## Calculated values of band gaps for crystals that contain indium

Calculations with B3PW91 in PySCF 2.15.1 gave the band gaps of 11 crystals that contain indium, which are listed in the table. Before these calculations, the structures were relaxed with r2SCAN. Mean atomic masses were taken from the chemical formulas, not from the calculations.

| crystal | mean atomic mass (u) | band gap (eV) |
|---|---|---|
| In2SbAs (P3m1) | 106.58 | 0.00 |
| AlGaIn2Sb4 (P-4m2) | 101.67 | 1.06 |
| In4As3P (Amm2) | 89.38 | 0.78 |
| In2AsP (P3m1) | 83.88 | 1.00 |
| In2AsP (Cm) | 83.88 | 1.12 |
| AlGaIn2As4 (P-4m2) | 78.25 | 1.37 |
| Ga3InAs4 (Amm2) | 77.96 | 0.97 |
| AlInSbP (Pmm2) | 73.63 | 1.25 |
| AlGaIn2P4 (P-4m2) | 56.28 | 2.44 |
| AlGaIn2N4 (P-4m2) | 47.80 | 2.10 |
| ScInN2 (Pmn2_1) | 46.95 | 2.88 |

- ScInN2 had the largest band gap, at 2.88 eV, and In2SbAs the smallest, at 0.00 eV.
- Crystals with a higher mean atomic mass mostly had a smaller band gap.
- An exception appeared between In2AsP (Cm) and Ga3InAs4. The mean atomic mass was 83.88 u for In2AsP (Cm) and 77.96 u for Ga3InAs4, but the band gap was 1.12 eV and 0.97 eV, so the band gap of In2AsP (Cm) was larger.
- The series AlGaIn2N4 2.10 eV, AlGaIn2P4 2.44 eV, AlGaIn2As4 1.37 eV, AlGaIn2Sb4 1.06 eV differed in one element only, taken down a group, yet the band gap went up at some steps and down at others.
- The mean band gap was 0.87 eV for the 6 crystals that contain arsenic and 1.95 eV for all other entries.